Maximum atomic spin moments across a set of crystals that contain vanadium

For 12 crystals that contain vanadium, the table gives maximum atomic spin moments as calculated with LDA in SIESTA. The crystal structures were relaxed beforehand with another method, rVV10. The column of mean atomic mass follows from the formula alone.

```
crystal,structure,max. spin moment of an atom (μB),mean atomic mass (u)
VCrP2Se8,C2,3.0,66
VFeP2S6,C2,2.9,36
VGe2SbTe5,P3m1,2.2,106
V2Pb2Te5,P-3m1,2.2,128
VGe2SbSe5,P3m1,2.1,79
VGe2SbS5,P3m1,2.0,53
VCl3,R-3,1.9,39
Nb3VSe2S6,P3m1,0.8,57
Ta3VSe2S6,P3m1,0.8,79
VSnSe4,P2/m,0.8,81
Ti3VSe2S6,P3m1,0.8,45
VW3Se2S6,P3m1,0.7,79
```

VCrP2Se8 shows the largest maximum atomic spin moment here (3.0 μB), VW3Se2S6 the smallest (0.7 μB). The maximum atomic spin moment does not follow the mean atomic mass in any clear way across these crystals.

Replacing one element by the next heavier member of its group, as in VGe2SbS5 2.0 μB, VGe2SbSe5 2.1 μB, VGe2SbTe5 2.2 μB, raises the maximum atomic spin moment at every step. A mean maximum atomic spin moment of 1.3 μB belongs to the 7 crystals that contain selenium. For the remaining crystals it is 2.2 μB.